**Calculated defect formation energy, outward shift of the neighbours and maximum shift of a host atom of point defects in crystals that contain oxygen**

The defect formation energy, outward shift of the neighbours and maximum shift of a host atom of 10 point defects in crystals that contain oxygen have been calculated with r2SCAN, using VASP. The results are collected in the following table.

| crystal | crystal structure | defect | defect formation energy (eV) | mean outward shift of neighbours (Å) | max. shift of a host atom (Å) |
|---|---|---|---|---|---|
| B2O3 | P3_121 | O vacancy (site 2 of 2), cell of 44 atoms | 1.771 | -0.29 | 0.35 |
| NiO | P4_2/mmc | O vacancy, cell of 31 atoms | 4.020 | -0.11 | 0.12 |
| Zr3TiO8 | Immm | Ti-on-Zr antisite (site 1 of 2), cell of 36 atoms | 1.267 | -0.09 | 0.16 |
| Ir3RuO8 | Immm | Ru-on-Ir antisite (site 2 of 2), cell of 24 atoms | -0.880 | -0.01 | 0.02 |
| ZnCu2O4 | I4_1/a | Zn-on-Cu antisite, cell of 28 atoms | -0.263 | 0.08 | 0.10 |
| HfTi3O8 | Cm | Ti vacancy (site 1 of 3), cell of 35 atoms | 16.574 | 0.08 | 0.46 |
| NaPd3O4 | Pm-3n | Na-on-Pd antisite, cell of 32 atoms | 0.014 | 0.11 | 0.11 |
| SiO2 | rutile | Si vacancy, cell of 23 atoms | 14.989 | 0.12 | 0.14 |
| LaYO3 | P3m1 | Y vacancy, cell of 29 atoms | 13.943 | 0.14 | 0.47 |
| BaMoO3 | cubic perovskite | Ba-on-Mo antisite, cell of 35 atoms | 1.789 | 0.31 | 0.31 |

Of all entries, the Y vacancy in LaYO3 has the largest maximum shift of a host atom, at 0.47 Å, while the Ru-on-Ir antisite in Ir3RuO8 has the smallest, at 0.02 Å. Crystals with a higher defect formation energy tend to have a larger maximum shift of a host atom as well. One exception is given by the Si vacancy in SiO2, whose defect formation energy (14.989 eV) is higher than that of the O vacancy in B2O3 (1.771 eV) while its maximum shift of a host atom (0.14 Å) is smaller than that of the O vacancy in B2O3 (0.35 Å). Neutral defects are considered throughout, with energies referred to the pure elements as the source and sink of the exchanged atoms.